This table brings together 15 films with (11-20) faces and reports their mean nearest-neighbour distance and surface energy, which we compute with SevenNet-0 in SevenNet 0.13.0.

| crystal | crystal structure | film | mean nearest-neighbour distance (Å) | surface energy (J/m²) |
|---|---|---|---|---|
| TiB2(11-20) | P6/mmm | 9.1 Å | 1.9305 | 3.327 |
| HfNbC2(11-20) | R-3m | 6.4 Å | 2.1500 | 2.894 |
| CoPt(11-20) | R-3m | 9.3 Å | 2.5427 | 1.988 |
| LaY3O6(11-20) | P3m1 | 5.6 Å | 2.2039 | 1.198 |
| InCuO2(11-20) | R-3m | 8.4 Å | 1.9129 | 0.741 |
| La2SO2(11-20) | P-3m1 | 4.1 Å | 2.3393 | 0.731 |
| GaP(11-20) | wurtzite | 3.8 Å | 2.3249 | 0.545 |
| Ga3AlAs4(11-20) | P3m1 | 8.0 Å | 2.4618 | 0.490 |
| ZnCoSO(11-20) | P3m1 | 5.2 Å | 2.0009 | 0.370 |
| In2SbAs(11-20) | R3m | 6.7 Å | 2.7110 | 0.340 |
| MgCd2Te3(11-20) | P3m1 | 7.0 Å | 2.7897 | 0.233 |
| CdHgS2(11-20) | R3m | 8.4 Å | 2.5018 | 0.233 |
| SnPb4Se3S2(11-20) | R-3m | 8.5 Å | 2.7755 | 0.199 |
| Pb2SeS(11-20) | R-3m | 4.3 Å | 2.7487 | 0.155 |
| Cd5Te4Se(11-20) | R3m | 4.6 Å | 2.7282 | 0.129 |

At the top of the range in surface energy stands TiB2(11-20) with 3.327 J/m². At the bottom stands Cd5Te4Se(11-20) with 0.129 J/m². The surface energy and the mean nearest-neighbour distance mostly move in opposite directions in this table. CoPt(11-20) and ZnCoSO(11-20) run against this trend: CoPt(11-20) has the higher surface energy (1.988 J/m² against 0.370 J/m²), yet its mean nearest-neighbour distance is larger, 2.5427 Å against 2.0009 Å. A mean surface energy of 0.161 J/m² characterizes the 3 crystals that contain selenium, while the remaining crystals average 1.091 J/m². For InCuO2(11-20) the surface energy is 0.741 J/m² and for La2SO2(11-20) it is 0.731 J/m², almost the same, but the mean nearest-neighbour distance reaches 1.9129 Å and 2.3393 Å respectively.